A computational survey of minimum direct gaps in crystals that contain selenium

For 12 crystals that contain selenium, the minimum direct gaps given below were computed with GPAW 26.7.0 at the PBE+D3(BJ) level. Structural relaxation preceded the present calculations and was carried out with LDA. The mean atomic mass listed in the table is derived from the composition rather than from the calculations.

```
crystal	structure	mean atomic mass (u)	minimum direct gap (eV)
LiAsSe2	Cm	59.95	0.52
Mg4TeSe2S	Amm2	51.85	1.86
ZnCdSe2	R3m	83.93	0.83
BiSeI	Pnma	138.28	1.50
BiSeBr	Pnma	122.62	1.61
BiSeCl	Pnma	107.80	1.71
Zn4TeSe2S	Amm2	72.39	0.77
Cd3PbSe4	Cm	107.54	1.53
LiPSe2	Cm	48.96	0.19
Hg4PbSe5	Imm2	140.44	0.79
Cd4PbSe5	Imm2	105.17	1.55
BeSe	zinc blende	43.99	4.57
```

The minimum direct gap ranges from 0.19 eV for LiPSe2 to 4.57 eV for BeSe. For the crystals listed, the mean atomic mass shows no evident dependence on the minimum direct gap. Descending one group of the periodic table, as in BiSeCl 1.71 eV, BiSeBr 1.61 eV, BiSeI 1.50 eV, the minimum direct gap falls monotonically.